I ran PBEsol calculations in VASP for 7 crystals of three elements, and the table gives their shear modulus and elastic constant C13. Unlike the other columns, the mean atomic mass follows from the formula alone and needs no calculation.

```json
[
  {"crystal": "YHfN2", "structure": "R-3m", "mean atomic mass (u)": 73.9, "shear modulus (GPa)": 166.38, "C13 (GPa)": 131.5},
  {"crystal": "ScGaN2", "structure": "P4/mmm", "mean atomic mass (u)": 35.7, "shear modulus (GPa)": 141.59, "C13 (GPa)": 132.7},
  {"crystal": "Lu2SeO2", "structure": "P-3m1", "mean atomic mass (u)": 92.2, "shear modulus (GPa)": 75.50, "C13 (GPa)": 80.5},
  {"crystal": "Ti2SiGe", "structure": "P-6m2", "mean atomic mass (u)": 49.1, "shear modulus (GPa)": 44.85, "C13 (GPa)": 111.8},
  {"crystal": "Ga4InSb5", "structure": "I-4", "mean atomic mass (u)": 100.3, "shear modulus (GPa)": 28.09, "C13 (GPa)": 36.1},
  {"crystal": "Zn2HgS3", "structure": "R3m", "mean atomic mass (u)": 71.3, "shear modulus (GPa)": 25.21, "C13 (GPa)": 48.4},
  {"crystal": "In3Sb2P", "structure": "P3m1", "mean atomic mass (u)": 103.2, "shear modulus (GPa)": 22.12, "C13 (GPa)": 28.5}
]
```

At the top of the elastic constant C13 range is ScGaN2 with 132.7 GPa, and at the bottom is In3Sb2P with 28.5 GPa. Where the elastic constant C13 is higher, the shear modulus is mostly higher too. ScGaN2 does not follow this: its elastic constant C13 is higher than that of YHfN2 (132.7 GPa against 131.5 GPa), yet its shear modulus is lower (141.59 GPa against 166.38 GPa).